Fermi velocity and density of states near the Fermi level of crystals that contain lead

Calculations with LAK in VASP provide the Fermi velocity and density of states near the Fermi level of 7 crystals that contain lead, which are given in the table below. The calculations use structures that had previously been relaxed with PBE. The mean atomic mass is not a result of the calculations. It follows directly from the chemical formula.

```
crystal         mean atomic mass (u)  mean Fermi velocity (×10⁵ m/s)  DOS within 0.2 eV of the Fermi level (states/eV per atom)
GeSnPb2 (P3m1)                151.44                             6.3                                                       0.57
AgPb2 (P6/mmm)                174.09                             8.9                                                       0.48
SnPbBiAs (R3m)                152.45                             7.5                                                       0.40
HfPbSbN (P3m1)                130.36                             8.7                                                       0.40
SnPbBiSb (R3m)                164.16                             6.9                                                       0.45
SiSnPbC (P3m1)                 91.50                             7.6                                                       0.31
SnPbBiP (R3m)                 141.47                             7.5                                                       0.39
```

The density of states near the Fermi level ranges from 0.31 states/eV per atom for SiSnPbC to 0.57 states/eV per atom for GeSnPb2. A tendency can be seen in the table: a higher density of states near the Fermi level mostly comes with a higher mean atomic mass. GeSnPb2 and SnPbBiSb form an exception: with density of states near the Fermi level values of 0.57 states/eV per atom and 0.45 states/eV per atom, the mean atomic mass of GeSnPb2 (151.44 u) is lower than that of SnPbBiSb (164.16 u). Consider the series SnPbBiP 0.39 states/eV per atom, SnPbBiAs 0.40 states/eV per atom, SnPbBiSb 0.45 states/eV per atom. Only one element differs from step to step, each time the next one down its group, and the density of states near the Fermi level becomes larger at each step.

Whether all of these crystals can actually be made is not shown by calculations of this kind, and some of them exist only on paper.